For 12 films that contain antimony, we calculate the band gap, electron affinity and ionisation energy with LAK, running the calculations in VASP, and collect the results in the table below. The atomic positions and cell shapes are relaxed beforehand with r2SCAN.

```json
[
  {"crystal": "Na3SbS4(001)", "crystal structure": "I-43m", "film": "17.8 Å", "band gap (eV)": 2.75, "electron affinity (eV)": 3.862, "ionisation energy (eV)": 6.62},
  {"crystal": "AlInSbP(11-20)", "crystal structure": "P3m1", "film": "4.2 Å", "band gap (eV)": 2.04, "electron affinity (eV)": 3.534, "ionisation energy (eV)": 5.58},
  {"crystal": "KSbS2(001)", "crystal structure": "C2/c", "film": "11.7 Å", "band gap (eV)": 1.73, "electron affinity (eV)": 3.145, "ionisation energy (eV)": 4.87},
  {"crystal": "AlSb(11-20)", "crystal structure": "wurtzite", "film": "8.7 Å", "band gap (eV)": 1.66, "electron affinity (eV)": 3.585, "ionisation energy (eV)": 5.25},
  {"crystal": "InSb(110)", "crystal structure": "zinc blende", "film": "9.2 Å", "band gap (eV)": 1.06, "electron affinity (eV)": 3.680, "ionisation energy (eV)": 4.74},
  {"crystal": "AlGa2Sb2As(100)", "crystal structure": "Imm2", "film": "8.6 Å", "band gap (eV)": 0.89, "electron affinity (eV)": 3.965, "ionisation energy (eV)": 4.85},
  {"crystal": "CdSb(010)", "crystal structure": "Pbca", "film": "12.4 Å", "band gap (eV)": 0.82, "electron affinity (eV)": 3.760, "ionisation energy (eV)": 4.58},
  {"crystal": "GaSb(10-10)", "crystal structure": "wurtzite", "film": "14.9 Å", "band gap (eV)": 0.71, "electron affinity (eV)": 3.839, "ionisation energy (eV)": 4.55},
  {"crystal": "GaIn2Sb3(010)", "crystal structure": "Imm2", "film": "20.3 Å", "band gap (eV)": 0.58, "electron affinity (eV)": 4.002, "ionisation energy (eV)": 4.59},
  {"crystal": "In3SbAsP(100)", "crystal structure": "Imm2", "film": "6.5 Å", "band gap (eV)": 0.50, "electron affinity (eV)": 4.375, "ionisation energy (eV)": 4.88},
  {"crystal": "TiCoSb(110)", "crystal structure": "half-Heusler", "film": "12.5 Å", "band gap (eV)": 0.39, "electron affinity (eV)": 4.019, "ionisation energy (eV)": 4.41},
  {"crystal": "ScNiSb(110)", "crystal structure": "half-Heusler", "film": "12.8 Å", "band gap (eV)": 0.21, "electron affinity (eV)": 3.685, "ionisation energy (eV)": 3.90}
]
```

Between ScNiSb(110), at 3.90 eV, and Na3SbS4(001), at 6.62 eV, lie the ionisation energies of all the other crystals. Crystals with a higher ionisation energy mostly have a larger band gap as well.

The trend does not hold for In3SbAsP(100) and InSb(110). The ionisation energy of In3SbAsP(100) (4.88 eV) exceeds that of InSb(110) (4.74 eV), while the band gap of In3SbAsP(100) (0.50 eV) is smaller than the 1.06 eV of InSb(110). Similar ionisation energies do not guarantee similar band gaps. KSbS2(001) has 4.87 eV and 1.73 eV, while In3SbAsP(100) has 4.88 eV and 0.50 eV.